Tabulated formation energy, transverse speed of sound, elastic constant C13 and elastic constant C12 for crystals of space group I4/mmm

Each of the 10 crystals of space group I4/mmm in the table has been treated with PBEsol in the unnamed plane-wave code, and the formation energy, transverse speed of sound, elastic constant C13 and elastic constant C12 given there are the results of these calculations.

| crystal | formation energy (eV/atom) | transverse speed of sound (km/s) | C13 (GPa) | C12 (GPa) |
|---|---|---|---|---|
| NbW8 | −0.03 | 2.8 | 194.87 | 198 |
| WMo8 | −0.01 | 3.4 | 177.97 | 172 |
| V7Cu | 0.04 | 2.8 | 154.35 | 157 |
| Cr2Ga | −0.06 | 3.6 | 146.85 | 149 |
| Nb8Ru | −0.12 | 2.5 | 149.74 | 141 |
| Sc2PC2 | −0.50 | 5.4 | 47.61 | 116 |
| ThPd2Ge2 | −0.86 | 2.2 | 126.78 | 99 |
| Sc2AlC2 | −0.46 | 5.3 | 63.63 | 82 |
| Ba3Bi2O6 | −2.07 | 2.1 | 35.17 | 42 |
| Ba8Bi4H2O | −1.16 | 1.8 | 16.70 | 19 |

Within this set, V7Cu shows the highest formation energy and Ba3Bi2O6 the lowest. Crystals with a higher elastic constant C12 tend to have a higher formation energy as well. Counter to this trend, the elastic constant C12 of NbW8 (198 GPa) is higher than that of V7Cu (157 GPa), and yet the formation energy of NbW8 (−0.03 eV/atom) is lower than that of V7Cu (0.04 eV/atom).